# Crystals of three elements: calculated density of states near the Fermi level and maximum atomic spin moment

We begin with a table of 6 crystals of three elements. It shows the density of states near the Fermi level and maximum atomic spin moment of each crystal, calculated in GPAW 26.7.0 with r2SCAN. The geometry of each crystal was fixed in advance by a relaxation with PBEsol.

| crystal | structure | DOS within 0.2 eV of the Fermi level (states/eV per atom) | max. spin moment of an atom (μB) |
|---|---|---|---|
| MnCo2Si | Heusler | 0.3 | 3.1 |
| MnFe2Co3 | Pmmm | 0.9 | 3.0 |
| NbMn2Al | Heusler | 0.8 | 2.4 |
| CaTaFe4 | F-43m | 0.4 | 2.3 |
| CsFe2As2 | I4/mmm | 0.5 | 1.5 |
| GaCo3Ge2 | P6/mmm | 0.7 | 0.4 |

The maximum atomic spin moment does not follow the density of states near the Fermi level in any clear way here. It is useful to divide the table into two groups. For the 3 crystals that contain manganese, the mean maximum atomic spin moment is 2.8 μB. For the other crystals it is 1.4 μB.